Density and volume per atom of crystals of space group P4/mmm that contain oxygen

Here are 9 crystals of space group P4/mmm that contain oxygen together with their density and volume per atom. These values are calculated, not measured: the method is LDA, and the program is VASP. The mean atomic mass needs no calculation of the electronic structure. The formula is enough to give it.

```
crystal    mean atomic mass (u)  density (g/cm³)  volume per atom (Å³)
Sr2HfNbO6                    54              6.9                  13.1
HfPbSO2                      90              9.0                  16.7
ScNbPb2O6                    65              8.2                  13.1
BaNaNb2O6                    44              5.7                  13.0
Ba2NbBiO6                    67              7.2                  15.5
LaYAl2O6                     38              6.2                  10.1
Ba2LuNbO6                    64              7.5                  14.2
ZrNbPb2O6                    69              8.6                  13.4
W2MoO9                       51              6.2                  13.5
```

The volume per atom ranges from 10.1 Å³ for LaYAl2O6 up to 16.7 Å³ for HfPbSO2. As a rule, volume per atom and mean atomic mass move together in this table. A larger volume per atom tends to come with a higher mean atomic mass, though not in every case. An exception appears with W2MoO9 and ScNbPb2O6. Although W2MoO9 has the larger volume per atom (13.5 Å³ against 13.1 Å³), its mean atomic mass of 51 u is lower than the 65 u of ScNbPb2O6. A further exception is found with Ba2LuNbO6 and ZrNbPb2O6. Of the two, Ba2LuNbO6 has the larger volume per atom, 14.2 Å³ compared with 13.4 Å³ for ZrNbPb2O6, but its mean atomic mass is lower, at 64 u against 69 u. Look at ScNbPb2O6 next to BaNaNb2O6: a volume per atom of 13.1 Å³ against 13.0 Å³ is hardly a difference, but a mean atomic mass of 65 u against 44 u clearly is.

These calculations say nothing about whether each crystal can be made, and a few exist only on paper.